Calculated effective hole mass and band gap for crystals that contain aluminium

Listed here are 10 crystals that contain aluminium with their effective hole mass and band gap, as calculated with PBE+D3 in SIESTA 5.4.2. The structures used here had been relaxed beforehand with PBEsol, not with the method of the calculations themselves. Mean atomic masses are taken from the formula of each crystal. They are not calculated results.

```
crystal,structure,hole mass (mₑ),mean atomic mass (u),band gap (eV)
AlGa2As2P,P1,0.187,57.9,1.4
AlInHgTe4,I-4,0.215,121.8,1.2
Al2GaAs2P,P1,0.233,50.8,1.4
AlGa2AsP2,P3m1,0.233,50.5,1.6
AlAs,wurtzite,0.302,51.0,1.8
Al8AsP7,Cm,0.310,31.7,0.6
Al3In2As3P2,Imm2,0.366,59.7,1.0
Al3In2As5,Imm2,0.367,68.5,0.9
Al3In2As2P3,Cm,0.383,55.3,1.1
AlGaInN3,P2_1,0.466,42.3,1.9
```

The effective hole mass ranges from 0.187 mₑ for AlGa2As2P to 0.466 mₑ for AlGaInN3. The mean atomic mass does not follow the effective hole mass in any clear way here. The 5 crystals that contain indium have a mean effective hole mass of 0.359 mₑ. The others average 0.253 mₑ.